Table of band gaps for a set of crystals of space group Immm that contain oxygen

The table below lists the band gaps of 10 crystals of space group Immm that contain oxygen, as calculated with r2SCAN in VASP. Structural relaxation had been carried out in advance with PBE, and the resulting geometries were used as given. The mean atomic mass is given by the composition and is therefore independent of the calculations reported here. It should be stated that calculations of this kind do not establish whether all of these crystals can be made, and some of them exist only on paper.

| crystal | mean atomic mass (u) | band gap (eV) |
|---|---|---|
| HfTa3O8 | 70.78 | 0.0 |
| HfSiSn2O8 | 47.67 | 2.5 |
| Zr3GeO8 | 39.52 | 2.6 |
| TiRu2GeO8 | 37.55 | 0.0 |
| ZrTi2RuO8 | 34.67 | 0.0 |
| Si2GeSnO8 | 31.29 | 2.8 |
| Na2CuO2 | 28.30 | 0.6 |
| V3CrO8 | 27.73 | 0.0 |
| Na2NiO2 | 27.33 | 1.1 |
| Li2CuO2 | 21.88 | 0.7 |

The 3 crystals that contain germanium have a mean band gap of 1.8 eV, compared with 0.7 eV for the others. The data do not show any evident connection between the mean atomic mass and the band gap.